**A table of mean nearest-neighbour distance and surface energy for films with (11-20) faces that contain nitrogen**

Below are the mean nearest-neighbour distance and surface energy of 7 films with (11-20) faces that contain nitrogen. They come from PET-OMat-S calculations in UPET 0.3.1.

| crystal | crystal structure | film | mean nearest-neighbour distance (Å) | surface energy (J/m²) |
|---|---|---|---|---|
| AlBPN(11-20) | P3m1 | 7.9 Å | 1.7174 | 1.2 |
| Al2Ga3P4N(11-20) | R3m | 7.5 Å | 2.2067 | 0.6 |
| NbVN2(11-20) | P3m1 | 9.3 Å | 1.9178 | 1.2 |
| ZnSnN2(11-20) | P3m1 | 5.1 Å | 1.9928 | 1.2 |
| TaW2N3(11-20) | P-6m2 | 5.8 Å | 2.0963 | 1.8 |
| AlBN2(11-20) | P3m1 | 5.7 Å | 1.5493 | 0.5 |
| Ba3NaN(11-20) | P6_3/mmc | 16.7 Å | 3.0291 | 0.1 |

The largest mean nearest-neighbour distance in the table belongs to Ba3NaN(11-20) (3.0291 Å). The smallest mean nearest-neighbour distance belongs to AlBN2(11-20) (1.5493 Å). No clear trend connects the surface energy with the mean nearest-neighbour distance in this set.